### Point defects in crystals that contain tin, calculated gap between filled and empty levels and defect formation energy

GPAW calculations with r2SCAN+D3(BJ) provided the gap between filled and empty levels and defect formation energy of the 13 point defects in crystals that contain tin in the table.

| crystal | crystal structure | defect | gap between filled and empty levels (eV) | defect formation energy (eV) |
|---|---|---|---|---|
| SnS2 | CdI2 type | Sn interstitial, cell of 28 atoms | 0.00 | 3.60 |
| ZrSnSe2S2 | P3m1 | Sn-on-Se antisite (next to 3 Sn), cell of 24 atoms | 0.00 | 2.04 |
| SnSe2 | CdI2 type | Cu interstitial, cell of 28 atoms | 0.00 | 0.63 |
| GeSnSe3S | P3m1 | S vacancy, cell of 23 atoms | 0.02 | 2.03 |
| TiSnSeS3 | P3m1 | Se-on-Sn antisite, cell of 24 atoms | 0.50 | 2.05 |
| ZrSnSe4 | P-3m1 | Sn vacancy, cell of 23 atoms | 0.55 | 3.17 |
| HfSnSe3S | P3m1 | Se-on-Sn antisite, cell of 24 atoms | 0.66 | 2.25 |
| Sn4Se7S | Pm | S-on-Sn antisite (site 3 of 4), cell of 24 atoms | 0.97 | 2.74 |
| Sn2SeS3 | P3m1 | Kr interstitial, cell of 25 atoms | 1.00 | 2.83 |
| Sn4SeS7 | Cm | Se-on-Sn antisite (site 4 of 4), cell of 24 atoms | 1.15 | 2.53 |
| HfSnS4 | P-3m1 | Sn vacancy, cell of 23 atoms | 1.22 | 3.87 |
| TiSnS4 | P-3m1 | Ti vacancy, cell of 23 atoms | 1.27 | 5.89 |
| PtSn3S8 | C2/m | Sn vacancy (site 1 of 2), cell of 23 atoms | 1.41 | 3.73 |

The defect formation energy and the gap between filled and empty levels tend to increase together across the table. The Sn interstitial in SnS2 and the Se-on-Sn antisite in HfSnSe3S are one exception. The Sn interstitial in SnS2 has the higher defect formation energy of the two, 3.60 eV compared with 2.25 eV, while its gap between filled and empty levels, 0.00 eV, is smaller than that of the Se-on-Sn antisite in HfSnSe3S, 0.66 eV.

The pure elements serve as the reference for exchanged atoms in the defect energies, all defects being neutral.